Calculations with SevenNet-0 in SevenNet gave the shear modulus, transverse speed of sound and elastic constant C44 listed here. The table holds 13 crystals that contain titanium.

| crystal | structure | shear modulus (GPa) | transverse speed of sound (km/s) | C44 (GPa) |
|---|---|---|---|---|
| ZrTiNbO6 | P3m1 | 84.48 | 3.8 | 120.0 |
| HfTiSiGeO8 | I-4m2 | 77.84 | 3.7 | 58.0 |
| TiAlCu | half-Heusler | 31.75 | 2.6 | 29.3 |
| Ti4Ru2CN | P-3m1 | 61.32 | 3.0 | 56.0 |
| Sr2Ti2P2OF2 | I4/mmm | 39.60 | 3.0 | 39.5 |
| TiO2 | I4_1/amd | 49.00 | 3.6 | 41.4 |
| TiO2 | Pa-3 | 99.17 | 4.7 | 89.0 |
| TiTaCN | P-6m2 | 97.41 | 3.2 | 47.4 |
| Ti2FeCoSb2 | R3m | 40.27 | 2.3 | 41.2 |
| TiSiO4 | P-42_1m | 133.02 | 5.7 | 131.6 |
| Mg2ZrTiO6 | R3 | 64.98 | 3.9 | 63.7 |
| ZrHfTiN3 | I4mm | 109.96 | 3.5 | 78.1 |
| Ti2WSi2 | P4/mbm | 61.45 | 2.9 | 83.0 |

- The transverse speed of sound ranges from 2.3 km/s for Ti2FeCoSb2 to 5.7 km/s for TiSiO4.
- There is a tendency here. A higher transverse speed of sound mostly means a higher shear modulus.
- The tendency does not hold for Mg2ZrTiO6 and ZrHfTiN3. The transverse speed of sound is 3.9 km/s for Mg2ZrTiO6 and 3.5 km/s for ZrHfTiN3. The shear modulus is 64.98 GPa for Mg2ZrTiO6 and 109.96 GPa for ZrHfTiN3, so lower for Mg2ZrTiO6.
- The same happens with HfTiSiGeO8 and TiTaCN. Here HfTiSiGeO8 has a higher transverse speed of sound of 3.7 km/s, while TiTaCN has 3.2 km/s. Still, the shear modulus of HfTiSiGeO8 is lower: 77.84 GPa, compared with 97.41 GPa for TiTaCN.
- The mean transverse speed of sound is 4.1 km/s for the 7 crystals that contain oxygen, and 2.9 km/s for the others.